**Crystals of space group Pnnm: band gaps**

Collected here are 15 crystals of space group Pnnm together with their band gaps, as calculated in GPAW 26.7.0 with LDA. The crystal structures had been relaxed beforehand with a different method, PBEsol. The mean atomic mass needs no calculation of the crystal, since it follows from the formula alone.

```
crystal  mean atomic mass (u)  band gap (eV)
WSb2                    142.5          0.000
OsSe2                   116.1          0.385
RuSb2                   114.9          0.000
FeSb2                    99.8          0.000
CoNiSn2                  88.8          0.000
RuSe2                    86.3          0.637
RuAs2                    83.6          0.425
InS                      73.4          0.779
FeSe2                    71.3          0.291
NiAs2                    69.5          0.000
FeAs2                    68.6          0.224
RuS2                     55.1          0.651
Co2C                     43.3          0.000
FeS2                     40.0          0.836
FeB4                     19.8          0.000
```

For these crystals, there is no evident connection between the mean atomic mass and the band gap. The 3 crystals that contain sulfur have a mean band gap of 0.755 eV, against 0.164 eV for the others.